### Elastic constant C12 and volume per atom of crystals with the rock-salt structure

Below, 8 crystals with the rock-salt structure are listed together with their elastic constant C12 and volume per atom. All values were obtained from calculations with GFN1-xTB in tblite 0.8.0.

| crystal | C12 (GPa) | volume per atom (Å³) |
|---|---|---|
| AgBr | 40 | 25.133 |
| AgCl | 42 | 21.717 |
| PtSe | 91 | 18.706 |
| BAs | 92 | 11.494 |
| GeC | 101 | 10.638 |
| TiC | 178 | 9.798 |
| TiN | 167 | 9.165 |
| VC | 117 | 8.760 |

A higher elastic constant C12 is in general accompanied by a smaller volume per atom. One departure is seen for TiC, whose elastic constant C12 of 178 GPa is higher than the 117 GPa of VC, while its volume per atom of 9.798 Å³ is larger than the 8.760 Å³ of VC.